Computed values of shear modulus and mean nearest-neighbour distance for crystals of space group C2/m

We start with 20 crystals of space group C2/m. Their shear modulus and mean nearest-neighbour distance were calculated with PET-OMat-S in UPET, and the table shows the results.

```
crystal      shear modulus (GPa)  mean nearest-neighbour distance (Å)
Na7Ag2P3                    7.02                               2.5964
YGaInAs3                   20.96                               2.7809
Li4NiPdAs4                 21.18                               2.5479
Al2CuAg2                   23.08                               2.7258
Si3Pb2                     24.60                               2.5030
RbKDy2S4                   27.14                               2.8912
In2Ni3Bi2                  33.09                               2.6380
CrGa8W                     36.80                               2.6375
ZnCu6                      42.99                               2.5581
Co3PtSi8                   49.71                               2.3262
Al3Ni2Cu3                  50.82                               2.4153
Fe2Co4Ni                   60.15                               2.4650
NaNiO2                     68.75                               2.0291
Li2AlGaO4                  79.66                               1.9924
Al2Ga3InN6                107.84                               2.0674
Y2Al4GaInN8               108.77                               2.1208
Ta8Nb2C5                  109.27                               2.1923
ZrHf2TiN4                 138.00                               2.2153
Hf2TaW2C5                 173.58                               2.1991
Ti2Ta3C5                  183.10                               2.1936
```

The shear modulus ranges from 7.02 GPa for Na7Ag2P3 up to 183.10 GPa for Ti2Ta3C5. If you sort the table by mean nearest-neighbour distance, you will find that a larger mean nearest-neighbour distance generally means a lower shear modulus.

RbKDy2S4 and Na7Ag2P3 are an example that does not fit. Although the mean nearest-neighbour distance of RbKDy2S4 is larger (2.8912 Å, versus 2.5964 Å for Na7Ag2P3), its shear modulus is higher (27.14 GPa, versus 7.02 GPa). It helps to split the table in two. Of the crystals, 3 contain carbon, and their mean shear modulus is 155.32 GPa, whereas the other crystals have a mean of 52.97 GPa. A similar mean nearest-neighbour distance does not guarantee a similar shear modulus. Ta8Nb2C5 has 2.1923 Å and Ti2Ta3C5 has 2.1936 Å, yet their shear modulus values are 109.27 GPa and 183.10 GPa.